### Mean nearest-neighbour distance and maximum zone-centre phonon frequency without LO shift of crystals that contain lead

Using VASP with rev-vdW-DF2, we computed the mean nearest-neighbour distance and maximum zone-centre phonon frequency without LO shift of 12 crystals that contain lead. The table gives the values.

| crystal | structure | mean nearest-neighbour distance (Å) | max. phonon at Γ, no LO shift (cm⁻¹) |
|---|---|---|---|
| TiPbCO | P3m1 | 2.054 | 574 |
| PbZrO3 | P4mm | 2.150 | 548 |
| HfPbO3 | P4mm | 2.150 | 561 |
| GePbBr6 | P312 | 2.591 | 205 |
| CdPbCl4 | P2/m | 2.715 | 207 |
| Ag2PbAsI | P3m1 | 2.755 | 186 |
| CdPb2Cl6 | P3m1 | 2.835 | 214 |
| CdPbSeS | R3m | 2.836 | 203 |
| PbSe | Cmcm | 2.846 | 134 |
| In2Pb2Se5 | P-3m1 | 2.883 | 182 |
| PbCl2 | P6_3mc | 2.922 | 188 |
| PbBr2 | Cmce | 3.050 | 144 |

The mean nearest-neighbour distance and the maximum zone-centre phonon frequency without LO shift mostly moved in opposite directions: where the mean nearest-neighbour distance was larger, the maximum zone-centre phonon frequency without LO shift was usually lower. An exception to this was found in CdPb2Cl6 compared with GePbBr6: 2.835 Å against 2.591 Å for the mean nearest-neighbour distance, which is larger for CdPb2Cl6, but 214 cm⁻¹ against 205 cm⁻¹ for the maximum zone-centre phonon frequency without LO shift, which is higher for CdPb2Cl6. We saw the same kind of deviation for CdPbSeS and Ag2PbAsI. Here CdPbSeS showed the larger mean nearest-neighbour distance (2.836 Å, compared with 2.755 Å for Ag2PbAsI), but the maximum zone-centre phonon frequency without LO shift computed for CdPbSeS, 203 cm⁻¹, was higher than the 186 cm⁻¹ computed for Ag2PbAsI. PbBr2 came out with the largest mean nearest-neighbour distance, 3.050 Å, while TiPbCO had the smallest mean nearest-neighbour distance, 2.054 Å.